We calculate band gaps for 16 crystals of space group P2_1/c with HSE06, running VASP 6.6.1, and list the results below. Before these calculations, another method, r2SCAN, relaxes the crystal structures. The mean atomic mass follows from the formula of each crystal and is no output of the calculations.

| crystal | mean atomic mass (u) | band gap (eV) |
|---|---|---|
| YTaO4 | 56 | 4.2 |
| CuP2 | 42 | 1.5 |
| TiO2 | 27 | 3.7 |
| TiGeO4 | 31 | 3.1 |
| HgP2 | 88 | 0.8 |
| HfO2 | 70 | 5.6 |
| ZnP2 | 42 | 1.5 |
| RhSb2 | 115 | 0.1 |
| Na3InF6 | 30 | 7.5 |
| Sb2O5 | 46 | 1.9 |
| NaSb | 72 | 0.9 |
| AuP2 | 86 | 0.6 |
| AgP2 | 57 | 1.3 |
| ZrGeO4 | 38 | 4.3 |
| FeAsSe | 70 | 1.1 |
| HfS2 | 81 | 1.7 |

The band gap and the mean atomic mass tend to move in opposite directions: a larger band gap usually comes with a lower mean atomic mass. Compare HfO2 with CuP2: the band gap of HfO2 is larger (5.6 eV against 1.5 eV), and still its mean atomic mass is higher, at 70 u against 42 u. The 6 crystals that contain oxygen have a mean band gap of 3.8 eV. The others average 1.7 eV.